# Calculated mean nearest-neighbour distance and band gap: films that contain gallium

For each of 17 films that contain gallium, the table gives mean nearest-neighbour distance and band gap. These are r2SCAN results obtained with the unnamed code.

| crystal | crystal structure | film | mean nearest-neighbour distance (Å) | band gap (eV) |
|---|---|---|---|---|
| Li3AlGa2Se3S3(010) | Cm | 16.5 Å | 2.41 | 1.50 |
| YSc3Ga2In3N9(010) | – | 7 Å, Ga at the surface | 2.18 | 0.81 |
| AlGa3As2P2(010) | Cm | 3.9 Å | 2.32 | 2.12 |
| ZnGaAu(10-10) | P-62m | 12.5 Å | 2.64 | 0.00 |
| TaGaO4(001) | P2/c | 7.4 Å | 1.89 | 3.45 |
| AlGa3PN3(010) | Cm | 8.3 Å | 1.94 | 1.63 |
| AlGa3P2N2(010) | Cm | 7.0 Å | 1.99 | 2.02 |
| GaInO3(0001) | R-3 | 19.1 Å | 1.98 | 2.34 |
| GaIn4Sb3As2(010) | Cm | 4.4 Å | 2.61 | 1.47 |
| GaAlAs2(100) | Pmn2_1 | 12.2 Å | 2.44 | 1.30 |
| MgGa3Ni4(10-10) | R-3m | 4.7 Å | 2.36 | 0.00 |
| CaAlGa(10-10) | – | 8 Å, Al at the surface | 2.83 | 0.00 |
| Ti3Ga(0001) | P6_3/mmc | 6.9 Å | 2.77 | 0.00 |
| AlGa4As5(11-20) | R3m | 8.0 Å | 2.43 | 1.34 |
| Al2GaInN4(100) | I-4 | 4.5 Å | 1.81 | 1.15 |
| AlGaInP3(010) | Imm2 | 7.9 Å | 2.37 | 1.52 |
| AlGa2Fe4(001) | – | 10 Å, Ga at the surface | 2.47 | 0.00 |

As a tendency, mean nearest-neighbour distance is smaller in crystals whose band gap is larger. Against the tendency: band gap 2.12 eV for AlGa3As2P2(010) and 1.15 eV for Al2GaInN4(100), mean nearest-neighbour distance 2.32 Å and 1.81 Å. The mean nearest-neighbour distance of AlGa3As2P2(010) is thus larger despite its larger band gap.